## Table: minimum direct gaps of crystals of space group Cm

For 8 crystals of space group Cm, the minimum direct gaps were calculated with LDA using GPAW, and the results are collected in the table below. Each crystal structure was first relaxed with PBEsol, and the calculations were then performed on the relaxed structures. Unlike the other columns, the mean atomic mass was not calculated. It is fixed by the formula of each crystal.

```
crystal       mean atomic mass (u)  minimum direct gap (eV)
Ge4Sn2Te3Se3                 95.64                      0.2
Ge3Sn2Te4Se                 104.47                      0.3
Zn2Cd3Se2S3                  72.21                      0.8
Cd5PbSe4S2                   95.77                      1.2
AlSbN2                       44.19                      1.3
ScGaO3                       32.54                      2.8
BaZr2PbO6                    62.30                      3.7
CsSrCl3                      65.38                      4.9
```

The minimum direct gap and the mean atomic mass broadly move in opposite directions. A crystal with a larger minimum direct gap will usually have a lower mean atomic mass, though not always. Compare CsSrCl3 with AlSbN2: CsSrCl3 has the larger minimum direct gap (4.9 eV against 1.3 eV) but the higher mean atomic mass (65.38 u against 44.19 u). The minimum direct gap ranges from 0.2 eV for Ge4Sn2Te3Se3 to 4.9 eV for CsSrCl3.